Results for crystals that contain barium: density, shear modulus and elastic constant C11

This page collects calculated density, shear modulus and elastic constant C11 for 6 crystals that contain barium. The calculations used LDA as implemented in the unnamed code.

| crystal | density (g/cm³) | shear modulus (GPa) | C11 (GPa) |
|---|---|---|---|
| Ba3HfO5 (I4/mcm) | 7.118 | 36.73 | 123 |
| BaBiAsO6 (P312) | 6.396 | 40.94 | 203 |
| BaFeO3 (cubic perovskite) | 7.056 | 111.34 | 295 |
| Ba2TiRuO6 (P4/mmm) | 7.125 | 118.22 | 349 |
| BaLaZr2O6 (Fm-3m) | 6.577 | 58.28 | 358 |
| BaLaTi2O6 (Fm-3m) | 6.536 | 112.63 | 378 |

Across the table the elastic constant C11 ranges from 123 GPa for Ba3HfO5 to 378 GPa for BaLaTi2O6. The elastic constant C11 and the shear modulus tend to rise together: where the elastic constant C11 is higher, the shear modulus is usually higher. Compare BaLaZr2O6 and BaFeO3: the elastic constant C11 of BaLaZr2O6 is higher (358 GPa against 295 GPa), while its shear modulus of 58.28 GPa is lower than the 111.34 GPa of BaFeO3.